### Tabulated electron affinity and minimum direct gap for films with (11-20) faces

For 8 films with (11-20) faces, the electron affinity and minimum direct gap were computed with CP2K 2026.2 using revPBE+D3(BJ). The values are collected in the table below. Before these calculations, all structures were relaxed with PBE.

```
crystal         crystal structure    film  electron affinity (eV)  minimum direct gap (eV)
LaGaO3(11-20)                R-3c  11.2 Å                     3.4                     2.64
Al2AsP(11-20)                 R3m   7.9 Å                     4.1                     1.63
CdTe(11-20)              wurtzite  11.7 Å                     3.4                     1.54
InAlN2(11-20)                P3m1  10.0 Å                     4.2                     1.06
ZnCdSe2(11-20)                R3m   4.2 Å                     3.4                     2.33
AlH3(11-20)                  R-3c   6.7 Å                     4.3                     2.62
InBP2(11-20)                  R3m   7.4 Å                     4.3                     0.83
AlGaO3(11-20)                 R-3   4.9 Å                     4.6                     2.01
```

Across these crystals, minimum direct gap and electron affinity appear to vary independently of one another. Taken together, the 4 crystals that contain aluminium reach a mean electron affinity of 4.3 eV. For the remaining crystals the mean is 3.6 eV.